# Calculated change in volume per atom and distance to the site's neighbours for point defects in crystals that contain sulfur

We calculated the change in volume per atom and distance to the site's neighbours of 16 point defects in crystals that contain sulfur with r2SCAN+D3(BJ), using VASP. The results are listed below.

```
crystal	crystal structure	defect	change in volume (%)	mean distance to neighbours (Å)
W2SeS3	P3m1	12.5% Ta	0.57	2.49
Hf2TiS6	P-3m1	25% In	0.18	2.58
SnSeS	P3m1	Cl-doped, cell of 36 atoms	0.03	2.76
Mo2SeS3	P-3m1	Te-doped, cell of 36 atoms	1.07	2.69
TiSnSeS3	P3m1	16.7% Bi	4.34	3.05
SiS2	P2_1/c	Sn-doped, cell of 36 atoms	2.28	2.40
TiMoS4	P-6m2	Sc-doped, cell of 24 atoms	0.23	2.50
Zr2TeSe2S	P3m1	Bi-doped, cell of 36 atoms	0.27	2.98
GeS2	P4_2/nmc	Sn-doped, cell of 24 atoms	2.16	2.39
TiZnAs2S8	C2	6.25% P	3.26	2.09
Ga2In2Te3S	P3m1	25% Mg	-1.63	2.55
Ga4TeSe2S	P3m1	As-doped, cell of 32 atoms	-0.43	2.42
HfSnS4	P-3m1	Zr-doped, cell of 24 atoms	0.24	2.56
TaS2	P6_3/mmc	Cl-doped, cell of 24 atoms	0.45	2.59
ZrSn2SeS5	P3m1	P-doped, cell of 36 atoms	-0.45	2.62
Mo4Se5S3	Cm	20% P	-2.34	2.39
```

Sorting the rows by distance to the site's neighbours leaves the change in volume per atom without any recognisable pattern. Sn-doped SiS2 and As-doped Ga4TeSe2S share almost the same distance to the site's neighbours (2.40 Å and 2.42 Å). The change in volume per atom still differs clearly, 2.28 % for Sn-doped SiS2 against -0.43 % for As-doped Ga4TeSe2S.